### Films with (100) faces that contain tellurium: surface energy, band gap and ionisation energy

The table below lists the surface energy, band gap and ionisation energy of 6 films with (100) faces that contain tellurium, calculated with PBE in VASP 6.6.1.

```
crystal          crystal structure    film  surface energy (J/m²)  band gap (eV)  ionisation energy (eV)
Cd4HgTe5(100)                 Imm2   7.0 Å                  0.201          1.272                     5.2
MnCdTe2(100)                Pmn2_1   9.2 Å                  0.225          0.678                     4.8
As2Te3(100)                   C2/m   7.0 Å                  0.036          0.568                     4.8
Zn5TeSeS3(100)                Imm2   6.0 Å                  0.345          1.361                     5.1
MgZn4Te4Se(100)               Imm2   8.7 Å                  0.240          1.635                     5.4
RbCuTe(100)                 P4/nmm  11.8 Å                  0.122          0.583                     2.8
```

As a rule, though not without exceptions, a higher ionisation energy goes together with a larger band gap in this table. One departure from the trend: Cd4HgTe5(100) has a higher ionisation energy than Zn5TeSeS3(100) (5.2 eV versus 5.1 eV), while its band gap is smaller (1.272 eV versus 1.361 eV). The highest ionisation energy in the table belongs to MgZn4Te4Se(100) (5.4 eV), and the lowest to RbCuTe(100) (2.8 eV).